Table of work function, density of states near the Fermi level and net spin moment per atom for films with (001) faces

The work function, density of states near the Fermi level and net spin moment per atom given here for 7 films with (001) faces came from AM05 calculations run in SIESTA 5.4.2. Relaxed structures were taken from prior PBEsol calculations.

| crystal | crystal structure | film | work function (eV) | DOS within 0.2 eV of the Fermi level (states/eV per atom) | net moment per atom (μB) |
|---|---|---|---|---|---|
| CoPt(001) | Pmma | 4.6 Å | 5.385 | 1.230 | 1.27 |
| TiAu2(001) | I4/mmm | 16.9 Å | 4.966 | 1.006 | 0.11 |
| MnAs(001) | Pnma | 6.0 Å | 4.760 | 0.803 | 1.20 |
| TiCr2S4(001) | C2/m | 10.6 Å | 4.657 | 0.715 | 0.40 |
| MnSi(001) | P2_13 | 8.9 Å | 4.106 | 0.601 | 0.75 |
| Fe(001) | bcc | 9.8 Å | 3.592 | 1.178 | 2.48 |
| Sr2VO4(001) | I4/mmm | 6.3 Å | 1.134 | 0.385 | 0.10 |

- At the two ends of the range of net spin moment per atom stood Fe(001) with 2.48 μB and Sr2VO4(001) with 0.10 μB.
- In most pairs of crystals, the one with the larger net spin moment per atom also had the higher density of states near the Fermi level.
- Not every pair followed it. MnSi(001) had a larger net spin moment per atom than TiAu2(001) (0.75 μB against 0.11 μB), but a density of states near the Fermi level of 0.601 states/eV per atom, which was lower than the 1.006 states/eV per atom of TiAu2(001).